## Results for copper vacancies: defect formation energy, outward shift of the neighbours and maximum shift of a host atom

The defect formation energy, outward shift of the neighbours and maximum shift of a host atom in this table rest on calculations with MACE-MPA-0 in MACE and cover 9 copper vacancies.

```
crystal    crystal structure                                       defect  defect formation energy (eV)  mean outward shift of neighbours (Å)  max. shift of a host atom (Å)
Cu2O                   Pn-3m                 Cu vacancy, cell of 23 atoms                         -0.64                                 -0.15                          0.145
CuH                 wurtzite                 Cu vacancy, cell of 47 atoms                         -0.21                                 -0.07                          0.226
BaCu4As2                R-3m  Cu vacancy (13-fold site), cell of 27 atoms                          0.08                                 -0.05                          0.205
Al2Cu                   Cmcm                 Cu vacancy, cell of 35 atoms                          0.43                                 -0.02                          0.064
AlGaCu2S4                I-4   Cu vacancy (site 2 of 2), cell of 31 atoms                          0.50                                 -0.06                          0.087
AlInCu2O4               R-3m                 Cu vacancy, cell of 31 atoms                          0.84                                  0.06                          0.079
Cu6SeS5                 P3m1   Cu vacancy (site 6 of 6), cell of 35 atoms                          0.88                                 -0.02                          0.068
CdCu2SnO4               P312                 Cu vacancy, cell of 23 atoms                          0.88                                  0.09                          0.171
Ba2CuHgO4             P4/mmm                 Cu vacancy, cell of 31 atoms                          0.93                                  0.13                          0.131
```

As a rule, the defect formation energy is higher where the outward shift of the neighbours is larger, with some exceptions. The Cu vacancy in AlInCu2O4 runs against this trend. Its outward shift of the neighbours is larger than that of the Cu vacancy in Cu6SeS5 (0.06 Å against -0.02 Å), yet its defect formation energy is lower (0.84 eV against 0.88 eV). At 0.93 eV, the defect formation energy of the Cu vacancy in Ba2CuHgO4 is the highest in the table. The lowest defect formation energy belongs to the Cu vacancy in Cu2O, with -0.64 eV.

All defects carry no charge. Their energies assume that atoms are exchanged with the pure elements.